### Crystals with the fluorite structure: mean nearest-neighbour distance and density

Below are mean nearest-neighbour distance and density of 16 crystals with the fluorite structure. None of the values is measured. They were computed in UPET with PET-MAD-S 1.6. The formula determines the mean atomic mass. No calculation was involved.

\begin{tabular}{lrrr}
\hline
crystal & mean atomic mass (u) & mean nearest-neighbour distance (Å) & density (g/cm³) \\
\hline
YH2 & 30.31 & 2.258 & 4.3 \\
BaCl2 & 69.41 & 3.178 & 3.5 \\
PtSn2 & 144.17 & 2.806 & 10.6 \\
CaCl2 & 36.99 & 2.901 & 2.5 \\
ZrSe2 & 83.06 & 2.852 & 5.8 \\
CdF2 & 50.14 & 2.331 & 6.4 \\
SrH2 & 29.88 & 2.524 & 3.0 \\
HfSi2 & 78.22 & 2.712 & 6.3 \\
SbO2 & 51.25 & 2.285 & 7.0 \\
PbF2 & 81.73 & 2.567 & 7.8 \\
LaN2 & 55.64 & 2.494 & 5.8 \\
LiGa2 & 48.80 & 2.543 & 4.8 \\
AuSb2 & 146.83 & 2.955 & 9.2 \\
AuGe2 & 114.08 & 2.712 & 9.3 \\
SiO2 & 20.03 & 1.963 & 4.3 \\
BaBr2 & 99.05 & 3.343 & 4.3 \\
\hline
\end{tabular}

The mean nearest-neighbour distance and the mean atomic mass tend to rise together. Crystals with a larger mean nearest-neighbour distance mostly have a higher mean atomic mass. Compare BaCl2 with AuGe2. The mean nearest-neighbour distance of BaCl2 is larger, at 3.178 Å against 2.712 Å. The mean atomic mass of BaCl2 is lower, at 69.41 u against 114.08 u. This breaks the trend. CaCl2 and AuSb2 match closely in mean nearest-neighbour distance (2.901 Å, 2.955 Å). They part clearly in mean atomic mass (36.99 u, 146.83 u). The mean nearest-neighbour distance spans from 1.963 Å for SiO2 to 3.343 Å for BaBr2.